### Results for crystals of space group Fd-3m, refractive index, lattice parameter a and minimum direct gap

Here are the calculated refractive index, lattice parameter a and minimum direct gap for 14 crystals of space group Fd-3m, obtained with PBEsol in VASP 6.6.1.

| crystal | long-wavelength refractive index | a (Å) | minimum direct gap (eV) |
|---|---|---|---|
| NaTaO3 | 2.1 | 10.4141 | 3.1 |
| Y2Hf2O7 | 2.1 | 10.3864 | 3.2 |
| CsAlS2 | 2.0 | 10.1128 | 1.9 |
| Y2Ti2O7 | 2.5 | 10.0514 | 2.8 |
| Yb2Ti2O7 | 2.5 | 9.9445 | 2.6 |
| V2Cd2O7 | 3.5 | 9.9242 | 1.7 |
| Sc2Ti2O7 | 2.6 | 9.7698 | 2.3 |
| Al2Si2O7 | 1.9 | 9.0174 | 4.2 |
| Ge3N4 | 2.6 | 8.2297 | 2.1 |
| CsAlO2 | 1.8 | 8.1205 | 4.4 |
| RbAlO2 | 1.7 | 8.0441 | 3.4 |
| KAlO2 | 1.6 | 8.0093 | 2.9 |
| AlTlO2 | 2.3 | 8.0017 | 2.4 |
| Si3N4 | 2.3 | 7.7465 | 3.3 |

As a tendency, a higher refractive index goes with a smaller minimum direct gap. An exception is Y2Ti2O7: its refractive index is higher than that of CsAlS2 (2.5 against 2.0), yet its minimum direct gap is larger (2.8 eV against 1.9 eV).